## Results for point defects in crystals that contain cobalt: density of states near the Fermi level and maximum atomic spin moment

This table gathers calculated values of the density of states near the Fermi level and maximum atomic spin moment for 8 point defects in crystals that contain cobalt. All of them come from r2SCAN calculations run in VASP. Structural relaxation was carried out earlier with PBEsol, and the relaxed structures served as input for these calculations.

| crystal | crystal structure | defect | DOS within 0.4 eV of the Fermi level (states/eV per atom) | max. spin moment of an atom (μB) |
|---|---|---|---|---|
| Al3CoNiIr | P4mm | 16.7% Ge | 0.288 | 0.9 |
| Al4Co2NiIr | Pmm2 | Al vacancy (next to 2 Co, 4 Ir and 2 Ni), cell of 31 atoms | 0.354 | 0.7 |
| Al2CoNi | Pmma | Co-on-Ni antisite, cell of 32 atoms | 0.372 | 1.0 |
| Co5Pd | P4/mmm | 20% Cu | 0.753 | 1.9 |
| MnGaCo2 | Heusler | Co vacancy, cell of 31 atoms | 0.759 | 3.3 |
| Co | fcc | Pb-doped, cell of 27 atoms | 0.786 | 1.9 |
| Co7Ir3 | P3m1 | 14.3% Ni | 0.918 | 2.0 |
| Co3Ni4Cu | P3m1 | 25% Pd | 0.969 | 2.0 |

Of the crystals in the table, the Co vacancy in MnGaCo2 has the largest maximum atomic spin moment, at 3.3 μB, and the Al vacancy in Al4Co2NiIr the smallest maximum atomic spin moment, at 0.7 μB. The two properties tend to move together: where the maximum atomic spin moment is larger, the density of states near the Fermi level is usually higher too.

A counterexample appears with the Co vacancy in MnGaCo2 and Co7Ir3 with 14.3% Ni: with 3.3 μB against 2.0 μB, the Co vacancy in MnGaCo2 has the larger maximum atomic spin moment, and still its density of states near the Fermi level is lower, at 0.759 states/eV per atom compared with 0.918 states/eV per atom. If the crystals that contain aluminium are taken separately, their 3 values of maximum atomic spin moment average 0.9 μB, whereas the others average 2.2 μB.